The rows hold 9 silicon-doped crystals that contain sulfur. Their distance to the site's neighbours, gap between filled and empty levels and substitution energy are calculated values, obtained with PBEsol in the unnamed plane-wave code.

```
crystal    crystal structure                                                              defect  mean distance to neighbours (Å)  gap between filled and empty levels (eV)  substitution energy (eV)
Cu2HgGeS4             Pmn2_1                                          Si-doped, cell of 32 atoms                            2.162                                      0.19                      -0.8
Ag5PS4Cl2               Amm2                                          Si-doped, cell of 48 atoms                            2.140                                      0.00                      -0.6
InAg2BiS4             Pmn2_1                                          Si-doped, cell of 32 atoms                            2.139                                      0.00                       0.0
CdS              zinc blende                                          Si-doped, cell of 32 atoms                            2.482                                      0.58                       2.2
CuIrGeS4                Imma                                          Si-doped, cell of 28 atoms                            2.330                                      0.66                      -0.9
GeS2                    Fdd2                                          Si-doped, cell of 36 atoms                            2.145                                      2.32                      -1.0
ZnCu2GeS4              I-42m                                          Si-doped, cell of 40 atoms                            2.164                                      0.53                      -0.8
In2CS                   P3m1  Si-doped, +1% biaxial strain in the (0001) plane, cell of 36 atoms                            1.799                                      0.00                       0.6
SnS2                   Fd-3m                                          Si-doped, cell of 24 atoms                            2.342                                      0.84                      -0.3
```

Crystals with a larger distance to the site's neighbours tend to have a larger gap between filled and empty levels. Compare Si-doped CdS with Si-doped GeS2. The distance to the site's neighbours is 2.482 Å for Si-doped CdS and 2.145 Å for Si-doped GeS2. The gap between filled and empty levels is 0.58 eV and 2.32 eV. So Si-doped CdS has the larger distance to the site's neighbours and yet the smaller gap between filled and empty levels.

Si-doped GeS2 and Si-doped ZnCu2GeS4 have nearly the same distance to the site's neighbours, 2.145 Å and 2.164 Å. Their gap between filled and empty levels differs clearly, 2.32 eV against 0.53 eV. The mean gap between filled and empty levels is 0.92 eV for the 4 crystals that contain germanium, and 0.28 eV for the rest.

These defect energies assume no charge and exchange of atoms with the pure elements.